What follows is a table of elastic constant C33, Poisson's ratio and elastic constant C13 for 18 crystals that contain oxygen, computed with MACE 0.3.16 at the MACE-MPA-0+D3(BJ) level.

| crystal | structure | C33 (GPa) | Poisson's ratio | C13 (GPa) |
|---|---|---|---|---|
| Zn3H4O5 | P-3m1 | 100.6 | 0.316 | 20.55 |
| MgTiO3 | R3c | 252.6 | 0.286 | 91.58 |
| Zr3HfO8 | R-3m | 306.9 | 0.335 | 214.97 |
| ScTaSi2O8 | I-4m2 | 465.8 | 0.301 | 137.30 |
| ZrHfSiGeO8 | I-4 | 321.9 | 0.316 | 149.29 |
| CSO | R3m | 29.9 | 0.336 | 2.28 |
| LaScAl2O6 | P-3m1 | 268.1 | 0.323 | 138.40 |
| LuTaSi2O8 | I-4 | 310.6 | 0.298 | 145.88 |
| MgGeO3 | R-3c | 161.0 | 0.268 | 47.57 |
| LaSc2GaO6 | R3 | 213.9 | 0.313 | 95.10 |
| LiBrO3 | R3m | 35.9 | 0.344 | 2.64 |
| ScAlO3 | P6_3/mmc | 284.1 | 0.276 | 141.48 |
| BaNa2MgN2O8 | P-3 | 65.0 | 0.274 | 38.11 |
| Lu2ScGaO6 | P-6m2 | 227.3 | 0.304 | 120.26 |
| Cs2HgS2O6 | R-3m | 34.8 | 0.409 | 21.92 |
| ZrZnO3 | R3c | 216.6 | 0.327 | 110.99 |
| Sr3HfSnO7 | I4mm | 263.7 | 0.262 | 79.18 |
| GeO2 | P3_121 | 119.3 | 0.250 | 29.75 |

The Poisson's ratios do not follow the elastic constants C33 in any clear way across this set. Among the crystals listed, the highest Poisson's ratio belongs to Cs2HgS2O6 (0.409) and the lowest Poisson's ratio to GeO2 (0.250). Averaged over the 3 crystals that contain magnesium, the Poisson's ratio is 0.276. For the remaining crystals the mean is 0.314.